# Mean nearest-neighbour distance and density across crystals of three elements

Let's look at 14 crystals of three elements. We use UPET with PET-OMAD-S to calculate their mean nearest-neighbour distance and density, and the table sums them up. We work out the mean atomic mass from the formula, so it isn't a result of the calculations.

\begin{tabular}{lrrr}
\hline
crystal & mean atomic mass (u) & mean nearest-neighbour distance (Å) & density (g/cm³) \\
\hline
YScAg2 (P4/mmm) & 87 & 3.0192 & 6.851 \\
ZnPt6Sn (Fm-3m) & 169 & 2.7839 & 18.430 \\
Sc2ZnPt (Heusler) & 88 & 2.8291 & 8.345 \\
MgAuPd6 (P4/mmm) & 107 & 2.7590 & 11.899 \\
Mg2SeS (Cm) & 40 & 2.4804 & 2.730 \\
Na3HF2 (C2/m) & 18 & 2.3249 & 2.324 \\
InCuSe2 (P-4m2) & 84 & 2.4506 & 5.793 \\
Al2BP3 (I-4m2) & 26 & 2.1984 & 2.535 \\
Cs2Pd3Se4 (Fddd) & 100 & 2.7368 & 5.891 \\
GePb2C (P3m1) & 125 & 2.4177 & 8.423 \\
Hf3Ge3N8 (R3) & 62 & 1.8903 & 7.774 \\
Ti4GeC3 (P-43m) & 38 & 2.1030 & 4.157 \\
Zn2BeSe3 (I-4m2) & 63 & 2.3428 & 5.096 \\
Ga4AsP3 (Cm) & 56 & 2.3615 & 4.476 \\
\hline
\end{tabular}

When the density goes up, the mean atomic mass mostly goes up with it. One exception shows up with Hf3Ge3N8 and InCuSe2: Hf3Ge3N8 has the higher density (7.774 g/cm³ against 5.793 g/cm³), and still its mean atomic mass is lower, 62 u against 84 u. The volume per atom settles it: 24.1 Å³ for InCuSe2 and 13.2 Å³ for Hf3Ge3N8. Density divides the mean atomic mass by that volume, so even with heavier atoms, InCuSe2 ends up the less dense of the two. Averaging the density over the 3 crystals that contain zinc gives 10.624 g/cm³. Over the remaining crystals it gives 5.714 g/cm³.